The table below lists the electron affinity, ionisation energy and band gap of 13 films with (010) faces that contain oxygen, all calculated with PBE in VASP. Structural relaxation was done beforehand, with PBEsol.

| crystal | crystal structure | film | electron affinity (eV) | ionisation energy (eV) | band gap (eV) |
|---|---|---|---|---|---|
| BaSr4O5(010) | Immm | 10.4 Å | 1.12 | 3.454 | 2.33 |
| ZrO2(010) | P2_1/c | 10.4 Å | 1.61 | 3.568 | 1.96 |
| HfO2(010) | P2_1/c | 7.8 Å | 1.89 | 3.719 | 1.83 |
| La3YO6(010) | Cm | 7.7 Å | 1.29 | 4.122 | 2.83 |
| CdPbO2(010) | P2_1/m | 8.0 Å | 2.98 | 5.098 | 2.12 |
| ZrHfO4(010) | – | 7 Å, O at the surface | 2.25 | 5.791 | 3.54 |
| Cd2SnO4(010) | Pbam | 14.9 Å | 5.25 | 5.840 | 0.59 |
| Li2AlGaO4(010) | C2/m | 5.7 Å | 3.06 | 6.130 | 3.07 |
| SnSiO4(010) | Cmmm | 16.1 Å | 5.60 | 7.087 | 1.49 |
| NbGaO4(010) | Cmmm | 6.7 Å | 4.30 | 7.226 | 2.93 |
| TiGeO4(010) | Cmmm | 9.6 Å | 6.67 | 7.434 | 0.77 |
| GeSnO4(010) | Cmmm | 6.6 Å | 6.30 | 7.656 | 1.36 |
| SiO2(010) | Pna2_1 | 14.1 Å | 4.18 | 8.007 | 3.83 |

As a rule, electron affinity and ionisation energy rise together in this table. Not every pair fits. With an electron affinity of 5.60 eV, SnSiO4(010) is ahead of SiO2(010) at 4.18 eV, but its ionisation energy of 7.087 eV is lower than the 8.007 eV of SiO2(010). Looking at ionisation energy alone, SiO2(010) leads with 8.007 eV, and BaSr4O5(010) trails with 3.454 eV.